**The lattice parameter a and density of crystals of space group Fd-3m**

The table below lists the lattice parameter a and density of 15 crystals of space group Fd-3m, calculated with PET-OMat-S+D3(BJ) in UPET. The column for the mean atomic mass is derived from the formula of each crystal rather than from the calculations.

```
crystal   mean atomic mass (u)    a (Å)  density (g/cm³)
GeO2                        35   7.9700            2.745
Si3N4                       20   7.7357            4.026
SnS2                        61  10.3341            4.402
Y2Mn2O7                     36   9.9682            5.360
Nb2Cd2O7                    48  10.4950            6.006
Co3O4                       34   8.0895            6.043
Ge3N4                       39   8.2495            6.481
Cd2Sb2O7                    53  10.3796            6.894
Yb2Ti2O7                    50  10.0008            7.356
La2Hf2O7                    68  10.7465            7.994
Nd2Hf2O7                    69  10.6535            8.322
Zr4Ru2N                     83  12.2609            8.375
Sm2Hf2O7                    70  10.5743            8.648
Ru2Bi2O7                    67  10.3217            8.844
Hf3N4                       84   9.0096           10.744
```

On the whole, the mean atomic mass is higher where the lattice parameter a is larger. Nb2Cd2O7 departs from this tendency: its lattice parameter a is larger than that of Hf3N4 (10.4950 Å against 9.0096 Å), yet its mean atomic mass is lower (48 u against 84 u). Of the crystals in the table, Zr4Ru2N has the largest lattice parameter a (12.2609 Å) and Si3N4 the smallest (7.7357 Å).